Minimum direct gaps for a set of crystals of space group Cm that contain oxygen

For 18 crystals of space group Cm that contain oxygen, the minimum direct gaps were calculated with PBEsol using Quantum ESPRESSO. The results are collected in the following table. Unlike the other columns, the mean atomic mass is not obtained from the calculations but from the composition.

```
crystal     minimum direct gap (eV)  mean atomic mass (u)
MgZnCd2O4                     0.376                 47.31
MgZn7O8                       0.955                 38.12
NbVMoO8                       1.580                 33.44
TaVO5                         1.806                 44.56
HfAlGaMoO8                    1.941                 41.59
MgVSbO6                       1.950                 32.56
MgVPO6                        2.218                 22.47
MgVAsO6                       2.260                 27.35
ScBiO3                        2.408                 60.39
Ta2NbPO10                     2.425                 46.13
Ti2SnPb3O9                    2.637                 65.34
GaBiO3                        2.781                 65.34
TaNbO5                        2.857                 50.55
ZrGe3O8                       2.887                 36.43
ZrHf2TiO8                     3.146                 52.01
MgZnSi2O6                     3.471                 24.18
Y2AlGaO6                      3.835                 37.05
GaPN2O                        3.846                 28.94
```

The minimum direct gap ranges from 0.376 eV for MgZnCd2O4 to 3.846 eV for GaPN2O. The table does not suggest any clear connection between the minimum direct gap and the mean atomic mass.

The minimum direct gap is not monotonic in the series MgVPO6 2.218 eV, MgVAsO6 2.260 eV, MgVSbO6 1.950 eV, in which one element descends through its group. Of the crystals in the table, 3 contain zinc. Their mean minimum direct gap is 1.601 eV, while that of the other crystals is 2.572 eV.